# Calculated volume per atom and density of crystals that contain hafnium

The table below lists volume per atom and density for 6 crystals that contain hafnium. All values were calculated at the PBEsol level with VASP.

| crystal | structure | volume per atom (Å³) | density (g/cm³) |
|---|---|---|---|
| HfCdN2 | P3m1 | 13.4 | 9.879 |
| ZrHfTiN3 | C2/m | 10.9 | 9.162 |
| NaHf2BiO6 | I-42m | 13.0 | 8.758 |
| ZrHfTa2S8 | P422 | 19.1 | 6.434 |
| HfSi2GeSn2N8 | Pm | 13.5 | 5.762 |
| Zr3HfS8 | Cmmm | 19.4 | 5.042 |

The density and the volume per atom broadly move in opposite directions: a higher density usually comes with a smaller volume per atom. The tendency does not hold for HfCdN2 compared with ZrHfTiN3. With a higher density (9.879 g/cm³, against 9.162 g/cm³ for ZrHfTiN3), HfCdN2 has a larger volume per atom, 13.4 Å³ against 10.9 Å³. Density is mean atomic mass over volume per atom. For HfCdN2 the volume per atom is larger than for ZrHfTiN3, but the mean atomic mass is higher, 80 u against 60 u, and this makes HfCdN2 the denser crystal. Splitting the table by whether the crystals contain nitrogen gives mean volumes per atom of 12.6 Å³ for those 3 crystals and 17.2 Å³ for the others. In this table the volume per atom is largest for Zr3HfS8 and smallest for ZrHfTiN3, with values of 19.4 Å³ and 10.9 Å³. It is not shown here that all of these crystals are obtainable. Several may exist only on paper.